**Calculated mean nearest-neighbour distance and formation energy of crystals of space group Fm-3m**

For 20 crystals of space group Fm-3m, the mean nearest-neighbour distance and formation energy listed here were obtained from calculations with PBE, carried out in GPAW.

```
crystal     mean nearest-neighbour distance (Å)  formation energy (eV/atom)
Sr2FeH6                                    1.85                       −0.50
LaB12                                      1.85                       −0.18
NaZn2CuH6                                  1.95                        0.33
Ba2ZnSO6                                   2.01                       −1.66
HfNiF6                                     2.02                       −2.98
CaPb2TeO6                                  2.17                       −1.51
Ba2TaAlO6                                  2.17                       −2.96
CsLiTa2O6                                  2.20                       −2.41
TaTlPb2O6                                  2.21                       −1.50
RbKCu2F6                                   2.23                       −2.05
KLaHf2O6                                   2.24                       −3.13
KHf2BiO6                                   2.24                       −2.47
Ba2NbBiO6                                  2.25                       −2.44
Li6FeCl8                                   2.53                       −1.62
AlCu3                                      2.54                       −0.17
Cs2TaBiS6                                  2.73                       −0.65
Ti3Ta                                      2.83                        0.10
Cs2CdHgCl6                                 2.88                       −1.38
SnPb3                                      3.43                        0.05
Sr3In                                      3.75                       −0.14
```

No clear relation between the mean nearest-neighbour distance and the formation energy can be discerned in this table.